The table lists 13 crystals of space group P-43m that contain selenium. For each, the lattice thermal conductivity at 300 K and mean nearest-neighbour distance come from PBEsol calculations run in VASP.

| crystal | lattice thermal conductivity at 300 K (W/(m K)) | mean nearest-neighbour distance (Å) |
|---|---|---|
| Mg3PbSe4 | 1.60 | 2.63 |
| NaLi7Se4 | 4.42 | 2.60 |
| MgCd3Se4 | 5.50 | 2.60 |
| Mg3HgSe4 | 3.02 | 2.58 |
| Mg3CdSe4 | 7.10 | 2.58 |
| Cd4SeS3 | 9.21 | 2.54 |
| TaCu3Se4 | 6.01 | 2.43 |
| NbCu3Se4 | 6.08 | 2.43 |
| BeCd3Se4 | 5.53 | 2.40 |
| Mg3BeSe4 | 15.73 | 2.38 |
| Zn4SeS3 | 20.84 | 2.34 |
| Be3CdSe4 | 14.30 | 2.31 |
| Zn4Se3O | 7.27 | 2.19 |

There is a tendency for the lattice thermal conductivity at 300 K to be lower in crystals whose mean nearest-neighbour distance is larger. Mg3CdSe4 and BeCd3Se4 go against this. The mean nearest-neighbour distance of Mg3CdSe4 is larger (2.58 Å against 2.40 Å), but its lattice thermal conductivity at 300 K is higher (7.10 W/(m K) against 5.53 W/(m K)).